## Calculated minimum optical phonon frequency, maximum zone-centre phonon frequency without LO shift and Fermi velocity of crystals of three elements

The values in the table were not taken from experiment but calculated with vdW-DF-C09 in SIESTA 5.4.2: they gave the minimum optical phonon frequency, maximum zone-centre phonon frequency without LO shift and Fermi velocity of 9 crystals of three elements.

| crystal | structure | min. optical phonon at Γ (cm⁻¹) | max. phonon at Γ, no LO shift (cm⁻¹) | mean Fermi velocity (×10⁵ m/s) |
|---|---|---|---|---|
| YZrHf2 | P-6m2 | 50.8 | 158.74 | 2.694 |
| VWC2 | Pmm2 | 212.0 | 649.00 | 3.036 |
| LaMgAg2 | Heusler | 74.9 | 191.42 | 4.162 |
| TaNbN2 | P-6m2 | 151.9 | 663.28 | 4.549 |
| Ta2RuRe | Heusler | 159.2 | 193.19 | 4.623 |
| V2CN | P4/mmm | 199.5 | 619.70 | 4.633 |
| TaAlRu2 | P4/mmm | 139.5 | 366.40 | 4.695 |
| CoPtO2 | R-3m | 156.5 | 705.87 | 5.644 |
| GaHgSe2 | R-3m | 89.2 | 173.23 | 11.921 |

Sorting the crystals by Fermi velocity left their maximum zone-centre phonon frequency without LO shift values in no recognisable order. The crystals V2CN and TaAlRu2 had nearly the same Fermi velocity, 4.633 ×10⁵ m/s and 4.695 ×10⁵ m/s, but clearly different maximum zone-centre phonon frequencies without LO shift, 619.70 cm⁻¹ and 366.40 cm⁻¹.